For 10 crystals of three elements we compute the minimum direct gaps with LDA in GPAW. The table gives the values. We take the crystal structures as relaxed with r2SCAN+rVV10 and do not relax them again. We compute the mean atomic mass from the formula rather than from the simulations.

| crystal | mean atomic mass (u) | minimum direct gap (eV) |
|---|---|---|
| AlB2N3 (C2/m) | 15.10 | 2.9 |
| GaB2N3 (Cmcm) | 22.23 | 2.6 |
| GaBN2 (P-62m) | 27.14 | 2.3 |
| Si3SnO6 (R3) | 29.90 | 1.8 |
| WMoO6 (Pmn2_1) | 46.97 | 2.1 |
| WMoO6 (Pm) | 46.97 | 2.4 |
| Hf2TiS6 (P-31m) | 66.36 | 1.0 |
| MoTeSe (P6_3mc) | 100.84 | 1.2 |
| PtSnSe4 (P2/m) | 104.95 | 0.6 |
| HgPbS2 (P3m1) | 117.98 | 0.8 |

The table shows a tendency for the mean atomic mass to decrease as the minimum direct gap increases. A case that does not fit is the comparison of WMoO6 (Pm) (minimum direct gap 2.4 eV, mean atomic mass 46.97 u) with Si3SnO6 (minimum direct gap 1.8 eV, mean atomic mass 29.90 u), where the larger minimum direct gap is accompanied by a higher mean atomic mass. The 3 crystals that contain boron have a mean minimum direct gap of 2.6 eV, and the others have one of 1.4 eV.